# Calculated maximum gap near the Fermi level and substitution energy for phosphorus-doped crystals

For 10 phosphorus-doped crystals, maximum gap near the Fermi level and substitution energy as calculated with PBEsol using Quantum ESPRESSO.

```
crystal   crystal structure                                                               defect  max. gap near the Fermi level (eV)  substitution energy (eV)
MoS2                      –                                     P-doped, sheet, cell of 36 atoms                                1.54                      2.09
GaN                wurtzite                                            P-doped, cell of 36 atoms                                1.47                      2.24
La2O3                 P-3m1  P-doped, +1.5% biaxial strain in the (0001) plane, cell of 30 atoms                                2.26                      5.62
AlN             zinc blende                                            P-doped, cell of 54 atoms                                2.14                      4.46
Na3AsSe3              P2_13                                            P-doped, cell of 28 atoms                                1.84                      0.07
SiC                  P6_3mc                                            P-doped, cell of 48 atoms                                1.51                      1.68
SiGe                   R-3m    P-doped, −1% biaxial strain in the (0001) plane, cell of 28 atoms                                0.21                      0.25
ZnS                wurtzite                                            P-doped, cell of 36 atoms                                1.95                      2.48
ZnCdSe2              P6_3mc  P-doped, −1.5% biaxial strain in the (0001) plane, cell of 32 atoms                                0.62                      1.72
MgO               rock salt                                            P-doped, cell of 32 atoms                                2.96                      9.49
```

The highest substitution energy belongs to P-doped MgO at 9.49 eV, the lowest substitution energy to P-doped Na3AsSe3 at 0.07 eV. Crystals with a higher substitution energy mostly have a larger maximum gap near the Fermi level. P-doped GaN and P-doped Na3AsSe3 go against this. P-doped GaN has the higher substitution energy (2.24 eV against 0.07 eV) but a smaller maximum gap near the Fermi level (1.47 eV against 1.84 eV).

Neutral defects only, with energies taken relative to the pure elements as the source and sink of atoms.